The table summarizes the minimum direct gap and ionisation energy computed for 12 films with (0001) faces, using the LDA method as implemented in VASP.

```
crystal	crystal structure	film	minimum direct gap (eV)	ionisation energy (eV)
GeO2(0001)	P3_221	7.5 Å	2.920	8.5
LiNb2HO6(0001)	–	9 Å, H at the surface	3.501	8.2
LiNbO3(0001)	R-3	9.2 Å	4.013	7.0
In2S3(0001)	R-3c	11.6 Å	0.785	6.9
ScInO3(0001)	R-3	9.5 Å	3.016	6.7
GaInO3(0001)	R-3	14.0 Å	1.831	6.4
MgCd2Sn3O9(0001)	–	15 Å, Mg at the surface	1.728	6.4
Si15P2N18(0001)	–	7 Å, P at the surface	1.658	6.0
Si15Sb2N18(0001)	–	7 Å, Sb at the surface	1.486	5.4
SiSn(0001)	R-3m	6.9 Å, H-capped	0.698	4.8
Si3H(0001)	–	10 Å, H-capped, H at the surface	1.348	4.7
SrCd2Sn3O9(0001)	–	15 Å, Sr at the surface	1.706	3.5
```

Crystals with a higher ionisation energy tend to show a larger minimum direct gap as well. This tendency is not followed by In2S3(0001) and SrCd2Sn3O9(0001). Although the ionisation energy of In2S3(0001) is higher (6.9 eV against 3.5 eV), its minimum direct gap of 0.785 eV is smaller than the 1.706 eV of SrCd2Sn3O9(0001).

GeO2(0001) and LiNbO3(0001) do not follow the tendency either. With 8.5 eV against 7.0 eV, the ionisation energy of GeO2(0001) is higher, but its minimum direct gap is smaller (2.920 eV against 4.013 eV). Although the ionisation energies of LiNbO3(0001) and In2S3(0001) are almost equal, at 7.0 eV and 6.9 eV, their minimum direct gaps differ markedly, at 4.013 eV and 0.785 eV.